### Results for crystals of space group Imm2: minimum direct gap and effective electron mass

For 12 crystals of space group Imm2, the minimum direct gap and effective electron mass were calculated with LDA in CP2K 2026.2. The values are collected in the following table. Unlike the other columns, the mean atomic mass is obtained from the formula rather than from the calculations.

| crystal | mean atomic mass (u) | minimum direct gap (eV) | electron mass (mₑ) |
|---|---|---|---|
| Cd5Te2Se2S | 101 | 0.349 | 0.04 |
| AlGa6Sb7 | 93 | 0.311 | 0.02 |
| Cd4HgS5 | 81 | 0.497 | 0.06 |
| ZnCdHgS3 | 79 | 0.507 | 0.07 |
| AlIn4AsP4 | 69 | 0.666 | 0.06 |
| Ga5SbAs2P2 | 68 | 0.449 | 0.05 |
| Ga3As2P | 65 | 0.821 | 0.05 |
| Sc2Al2GaAs5 | 59 | 1.004 | 0.87 |
| AlGa2SbP2 | 58 | 0.706 | 0.17 |
| Al5SbAs2P2 | 47 | 1.038 | 0.37 |
| Si5Sn | 43 | 0.572 | 0.26 |
| B5SbAs2P2 | 39 | 0.470 | 0.33 |

The mean atomic mass and the effective electron mass tend to move in opposite directions: where the mean atomic mass is higher, the effective electron mass is mostly smaller. One counterexample is ZnCdHgS3, whose mean atomic mass of 79 u is higher than that of Ga3As2P (65 u). Its effective electron mass of 0.07 mₑ is nevertheless larger than the 0.05 mₑ found for Ga3As2P. The effective electron mass of Sc2Al2GaAs5 is 0.87 mₑ and that of AlGa2SbP2 is 0.17 mₑ, a clear difference, even though their mean atomic mass is nearly equal at 59 u and 58 u.